For 13 crystals that contain silicon, the maximum zone-centre phonon frequency without LO shift, formation energy and mean nearest-neighbour distance were calculated with PET-OMat-S in UPET and are given in the table.

\begin{tabular}{lrrrr}
\hline
crystal & structure & max. phonon at Γ, no LO shift (cm⁻¹) & formation energy (eV/atom) & mean nearest-neighbour distance (Å) \\
\hline
Ta2ZnSi & Pmmm & 307 & -0.0921 & 2.8016 \\
NbSi2 & I4/mmm & 326 & -0.4244 & 2.6830 \\
ZrHf2TiSi4 & Pmmm & 355 & -0.4780 & 2.6806 \\
ScNbSi4 & F222 & 402 & -0.4504 & 2.5967 \\
Si5Ge2Sn5 & P3m1 & 401 & 0.1863 & 2.5524 \\
IrRu7Si6Ge2 & Pm & 406 & -0.4878 & 2.4527 \\
Si5GeSn2 & R3m & 452 & 0.1305 & 2.4431 \\
Si4Ge5Sn & R3m & 391 & 0.0641 & 2.4418 \\
Ti2NiIrSi4 & Pm & 460 & -0.4604 & 2.4187 \\
NiIrSi & P6\_3/mmc & 381 & -0.4484 & 2.4091 \\
Al4SiGeS10 & Pmn2\_1 & 565 & -0.7296 & 2.2246 \\
Nb2Si2Ge3C & Fmm2 & 743 & 0.2596 & 2.1875 \\
Si5GeC6 & P31m & 825 & -0.1493 & 1.9011 \\
\hline
\end{tabular}

Maximum zone-centre phonon frequency without LO shift ranges from 307 cm⁻¹ for Ta2ZnSi to 825 cm⁻¹ for Si5GeC6. Maximum zone-centre phonon frequency without LO shift and mean nearest-neighbour distance tend to move in opposite directions in this table. IrRu7Si6Ge2 and NiIrSi do not fit. The maximum zone-centre phonon frequency without LO shift is higher for IrRu7Si6Ge2 (406 cm⁻¹ against 381 cm⁻¹), while the mean nearest-neighbour distance of IrRu7Si6Ge2 is larger (2.4527 Å against 2.4091 Å). The 7 crystals that contain germanium have a mean maximum zone-centre phonon frequency without LO shift of 540 cm⁻¹, the others one of 372 cm⁻¹.